This table holds the elastic constant C13 and transverse speed of sound of 13 crystals of four elements. The numbers come from PET-OMAD-S calculations run in UPET 0.3.1. The column with mean atomic mass is not a result of the calculations. It follows directly from the formula.

```
crystal               C13 (GPa)  mean atomic mass (u)  transverse speed of sound (km/s)
Ta2V2CN3 (P-6m2)          259.4                 64.73                              3.81
TaMo2CN2 (P-6m2)          201.8                 68.81                              4.20
NbVBC (R3m)               167.5                 41.67                              4.80
ScAl2InN4 (P4mm)          131.9                 33.72                              3.27
Hf3WCN3 (P4mm)            112.2                 96.67                              3.10
CuAuPdSn2 (P3m1)           75.2                120.87                              1.30
AlGa2As2N (I-4m2)          71.2                 55.05                              2.90
SrCuPdGe2 (I-4m2)          62.7                 80.57                              2.26
GaIn3As2P2 (P-4m2)         49.4                 78.25                              2.39
Al3Ga2In2As7 (I-4m2)       48.3                 69.61                              2.56
Mg3Zn4HgS8 (R3m)           43.1                 49.47                              2.44
Ga3In2SbAs4 (R3m)          30.1                 86.03                              2.25
Cs2InTlCl6 (P4/mmm)        12.1                 79.77                              1.46
```

Of all crystals in the table, Ta2V2CN3 has the highest elastic constant C13 (259.4 GPa). Cs2InTlCl6 has the lowest elastic constant C13 (12.1 GPa). Compare the transverse speed of sound and elastic constant C13 columns. Mostly, where the transverse speed of sound is higher, the elastic constant C13 is higher too. The trend is not strict. For Mg3Zn4HgS8 the transverse speed of sound is 2.44 km/s, for CuAuPdSn2 it is 1.30 km/s. So Mg3Zn4HgS8 has the higher transverse speed of sound. But the elastic constant C13 of Mg3Zn4HgS8 (43.1 GPa) is lower than that of CuAuPdSn2 (75.2 GPa). Of the crystals listed, 4 contain carbon. Their elastic constant C13 averages 185.2 GPa, against 58.2 GPa for the others.